For 13 crystals of space group P6_3/mmc we have calculated the mean nearest-neighbour distance and elastic constant C44 with PET-OMat-S, using UPET, and the results are collected in the following table.

```
crystal   mean nearest-neighbour distance (Å)  C44 (GPa)
V3AlC2                                 2.1374     162.64
Co3Ag                                  2.4996      57.47
Nb2Co3Ni                               2.5040      51.94
GaGeN2                                 1.8751      50.78
Sc2GaFe3                               2.5898      46.34
Li3P                                   2.4762      24.93
HfNb2C                                 2.4403      22.82
LiErTa                                 2.8042      20.39
Ac3Si                                  3.4481      20.20
NiPtGe                                 2.5392      17.42
LiYTa                                  2.8176      15.75
Mg3Sn                                  3.1726      11.37
NiIrGe                                 2.5095       1.11
```

We can see a general tendency here: where the mean nearest-neighbour distance is larger, the elastic constant C44 is mostly lower. Ac3Si is one case that doesn't fit. Its mean nearest-neighbour distance of 3.4481 Å is larger than the 2.5095 Å of NiIrGe. Its elastic constant C44 of 20.20 GPa is higher than the 1.11 GPa of NiIrGe.